### Computed mean nearest-neighbour distance and formation energy of crystals with the rock-salt structure

The table below lists the mean nearest-neighbour distance and formation energy of 8 crystals with the rock-salt structure, calculated with MACE-MPA-0 in MACE. Unlike the other columns, the mean atomic mass was not calculated but taken from the formula.

\begin{tabular}{lrrr}
\hline
crystal & mean nearest-neighbour distance (Å) & mean atomic mass (u) & formation energy (eV/atom) \\
\hline
BP & 2.17 & 21 & 0.61 \\
TiSi & 2.53 & 38 & -0.44 \\
PbSe & 3.11 & 143 & -0.58 \\
TaGe & 2.62 & 127 & 0.09 \\
GeSe & 2.83 & 76 & -0.22 \\
TiS & 2.44 & 40 & -1.21 \\
AlN & 2.02 & 20 & -1.29 \\
SnSe & 3.02 & 99 & -0.44 \\
\hline
\end{tabular}

On the whole, the mean nearest-neighbour distance tends to be larger where the mean atomic mass is higher. This does not hold for TaGe and GeSe. Although TaGe has a higher mean atomic mass, 127 u against 76 u, its mean nearest-neighbour distance of 2.62 Å is smaller than the 2.83 Å of GeSe. Of all the crystals here, PbSe has the largest mean nearest-neighbour distance (3.11 Å), while AlN has the smallest (2.02 Å).